Computed band gaps in crystals of two elements

Below are 10 crystals of two elements. Their band gaps come from revPBE+SOC calculations run in GPAW. All structures used here come from an earlier relaxation with PBEsol. The mean atomic mass is not a calculated result. It follows directly from the formula.

| crystal | structure | band gap (eV) | mean atomic mass (u) |
|---|---|---|---|
| NaF | rock salt | 6.6 | 21 |
| KF | rock salt | 6.6 | 29 |
| RbF | rock salt | 6.1 | 52 |
| SiC | zinc blende | 1.3 | 20 |
| SnC | zinc blende | 0.8 | 65 |
| CdTe | wurtzite | 0.6 | 120 |
| TiC | zinc blende | 0.4 | 30 |
| CuSe | P6_3/mmc | 0.0 | 71 |
| AgF | rock salt | 0.0 | 63 |
| GaSb | P4/mmm | 0.0 | 96 |

The mean atomic mass and the band gap tend to run against each other. A higher mean atomic mass usually comes with a smaller band gap. Compare CdTe and AgF: the mean atomic mass is 120 u for CdTe and 63 u for AgF, while the band gap is 0.6 eV and 0.0 eV. So here the higher mean atomic mass goes with the larger band gap. KF and SiC likewise do not follow the pattern. KF has a higher mean atomic mass than SiC (29 u and 20 u), while its band gap is larger, at 6.6 eV for KF and 1.3 eV for SiC.